The defect formation energy and maximum shift of a host atom of 11 point defects in crystals that contain antimony were calculated with PBE+D3(BJ) in VASP 6.6.1 and are gathered in the table that follows.

```
crystal,crystal structure,defect,defect formation energy (eV),max. shift of a host atom (Å)
SbI3,P-31m,"Li interstitial, cell of 25 atoms",-1.1,0.1
BiSbTe2Se,R3m,"Bi-on-Sb antisite, cell of 35 atoms",-0.3,0.1
Bi3Sb3Te8Se,Cm,"Sb-on-Bi antisite (site 2 of 3), cell of 30 atoms",0.3,0.1
AgSbBr4,P2/m,"Ag vacancy, cell of 23 atoms",0.6,0.2
BiSb3Te5Se,Cm,"Te-on-Sb antisite (site 2 of 3), cell of 30 atoms",0.9,0.2
Sb4Te3Se3,C2/m,"Sb interstitial, cell of 31 atoms",1.6,1.2
Sb2Te2Se,R-3m,"Te vacancy, cell of 34 atoms",1.7,0.2
Bi2Sb2Te3Se3,R3m,"Te vacancy (site 3 of 3), cell of 29 atoms",1.8,0.3
SbSBr,Pnma,"S-on-Br antisite, cell of 24 atoms",1.9,0.2
Sb2AsS2,C2/m,"Sb vacancy (5-fold site), cell of 29 atoms",2.5,0.3
SbOF,Pnma,"O vacancy, cell of 23 atoms",4.0,0.4
```

As a rule, though with exceptions, a crystal whose maximum shift of a host atom is larger also has a higher defect formation energy. Compare the Sb interstitial in Sb4Te3Se3 with the S-on-Br antisite in SbSBr. The former has the larger maximum shift of a host atom, 1.2 Å against 0.2 Å, but its defect formation energy is lower, 1.6 eV against 1.9 eV. The defect formation energy ranges from -1.1 eV for the Li interstitial in SbI3 to 4.0 eV for the O vacancy in SbOF.